This page gives calculated surface energy, mean nearest-neighbour distance and minimum direct gap for 9 films that contain iodine. The calculations were done in the unnamed code at the r2SCAN level.

```
crystal         crystal structure    film  surface energy (J/m²)  mean nearest-neighbour distance (Å)  minimum direct gap (eV)
Rb2SiI5Br(100)               I4mm  11.8 Å                   0.10                                 2.87                    0.734
AgIO4(001)                 I4_1/a   8.8 Å                   0.28                                 1.90                    1.213
BiSb2I2Br(100)               P2_1   8.7 Å                   0.02                                 2.82                    1.322
SrBiIO2(100)                 Cmcm   8.8 Å                   0.92                                 2.45                    1.365
CuAgI2(11-20)                P3m1  10.8 Å                   0.07                                 2.62                    1.738
CuI(110)              zinc blende  12.6 Å                   0.14                                 2.56                    1.985
CsIBr2(11-20)                R-3m  12.8 Å                   0.08                                 2.98                    2.254
TlPbI3(110)                  Cmcm   8.7 Å                   0.16                                 3.12                    2.912
NaIO4(001)                 I4_1/a   5.7 Å                   0.25                                 1.88                    3.138
```

In terms of minimum direct gap, Rb2SiI5Br(100) sits at the low end with 0.734 eV and NaIO4(001) at the high end with 3.138 eV. We see no clear connection between the surface energy and the minimum direct gap here.